Results for crystals that contain titanium: volume per atom and minimum optical phonon frequency

The table below gives the volume per atom and minimum optical phonon frequency of 14 crystals that contain titanium. All values were calculated with CHGNet 0.3.0 in the chgnet package.

| crystal | volume per atom (Å³) | min. optical phonon at Γ (cm⁻¹) |
|---|---|---|
| Li2TiMoO6 (R3) | 11.0 | 142 |
| TiCuO2 (R-3m) | 11.6 | 106 |
| Ti2MnSnO6 (R3) | 11.9 | 91 |
| Hf2TiMoO8 (P-42m) | 10.9 | 83 |
| TiAl2BiO6 (R3) | 10.6 | 82 |
| HfTi2NbO8 (C2/m) | 11.6 | −30 |
| HfTiO2 (P321) | 11.9 | −98 |
| Ti2NbVO8 (C2/m) | 11.2 | −104 |
| TiVO4 (Pmmm) | 10.5 | −135 |
| NaLaTiTaO6 (F-43m) | 12.5 | −175 |
| HfTiMo2O8 (P2/m) | 12.0 | −187 |
| PbTiO3 (cubic perovskite) | 12.6 | −226 |
| ZrTiO4 (I-4m2) | 13.3 | −230 |
| TiWO5 (Amm2) | 13.4 | −418 |

Crystals with a larger volume per atom mostly have a lower minimum optical phonon frequency. Compare Ti2MnSnO6 with TiVO4. The volume per atom of Ti2MnSnO6 is larger (11.9 Å³ against 10.5 Å³), while its minimum optical phonon frequency is higher (91 cm⁻¹ against −135 cm⁻¹), contrary to the tendency. With a volume per atom of 11.9 Å³ for Ti2MnSnO6 and 12.0 Å³ for HfTiMo2O8, the two are almost equal in volume per atom. Their minimum optical phonon frequency, however, differs clearly: 91 cm⁻¹ against −187 cm⁻¹. Read the phonon frequencies in the table with care. A negative value denotes an imaginary frequency, and this tells us that the structure is not stable in this form.